Below are 9 crystals that contain iron with their density of states near the Fermi level, net spin moment per atom and degree of spin polarisation near the Fermi level. The values come from r2SCAN-L calculations in VASP. Structural relaxation had been carried out beforehand with PBEsol. Calculations of this sort leave open whether all these crystals can be made. Some have so far existed only on paper.

| crystal | DOS within 0.2 eV of the Fermi level (states/eV per atom) | net moment per atom (μB) | degree of spin polarisation (%) |
|---|---|---|---|
| Ba2FePbO6 (Fm-3m) | 0.103 | 0.33 | 15.73 |
| Sr2FePbO6 (I4/m) | 0.170 | 0.33 | 21.23 |
| FeCo2Pd (P4/mmm) | 0.803 | 1.63 | 66.02 |
| Ca2FePbO6 (I4/m) | 0.198 | 0.21 | 71.46 |
| FeCo2Pt (P4/mmm) | 0.836 | 1.65 | 60.05 |
| In2Fe4Co (R-3m) | 0.579 | 1.50 | 25.50 |
| FeCoPdPt (Pmmm) | 0.506 | 1.39 | 38.62 |
| FeCo2Ni (P4/mmm) | 0.805 | 1.63 | 63.02 |
| Ga2Fe4Co (R-3m) | 0.668 | 1.33 | 25.14 |

Where the density of states near the Fermi level is higher, the net spin moment per atom is mostly larger too. Compare Ca2FePbO6 with Ba2FePbO6: the density of states near the Fermi level is 0.198 states/eV per atom and 0.103 states/eV per atom respectively, so Ca2FePbO6 has the higher density of states near the Fermi level, yet its net spin moment per atom is smaller (0.21 μB against 0.33 μB). At 1.65 μB, the net spin moment per atom of FeCo2Pt is the largest in the table. That of Ca2FePbO6, 0.21 μB, is the smallest.